Table of density and minimum optical phonon frequency for crystals of space group R3m that contain tellurium

VASP calculations at the r2SCAN level gave the density and minimum optical phonon frequency of the 12 crystals of space group R3m that contain tellurium listed here.

```
crystal	density (g/cm³)	min. optical phonon at Γ (cm⁻¹)
GeTe	5.954	105.9
PtGeTeS	8.809	80.3
GeSnTeS	5.405	57.2
CdPbTeS	7.311	53.3
MgTe	3.739	37.7
MgCdTe2	4.720	34.8
MnCdTe2	5.205	33.5
Cd2TeS	5.287	33.2
Cd2TeSe	5.596	30.9
MgHgTe2	5.758	27.9
HgCdTe2	6.662	23.1
Hg2TeS	7.571	16.1
```

Knowing the minimum optical phonon frequency of a crystal in this table says little about its density. The minimum optical phonon frequency is highest for GeTe (105.9 cm⁻¹) and lowest for Hg2TeS (16.1 cm⁻¹). Calculations of this kind do not show whether all of these crystals can be made, and some exist only on paper.